The table lists the net spin moments per atom of 10 crystals that contain carbon, calculated with PBE+U in VASP 6.6.1. Unlike the other columns, the mean atomic mass follows directly from the formula.

```
crystal       structure  mean atomic mass (u)  net moment per atom (μB)
CoCO3              R-3c                  23.8                     0.000
Rb2MnC2O6          Fdd2                  31.4                     0.000
EuFeCo3C         P6/mmm                  66.1                     0.363
BaFeC2O6           R-3c                  31.3                     0.400
BaMnC2O6           R-3c                  31.2                     0.500
Gd2Ga2Fe15C3       R-3m                  60.3                     0.716
EuB2C2         P4_2/mmc                  39.5                     1.383
Eu4Fe3C6           R-3m                  65.2                     1.970
Eu2CrC2            Pnma                  76.0                     2.667
Gd5Mn2C6           R-3m                  74.5                     2.737
```

Taken as a group, the 4 crystals that contain oxygen have a mean net spin moment per atom of 0.225 μB, while the others have one of 1.639 μB. Crystals with a larger net spin moment per atom tend to have a higher mean atomic mass as well. Compare EuB2C2 and EuFeCo3C: EuB2C2 has the larger net spin moment per atom, 1.383 μB against 0.363 μB, yet its mean atomic mass of 39.5 u is lower than the 66.1 u found for EuFeCo3C.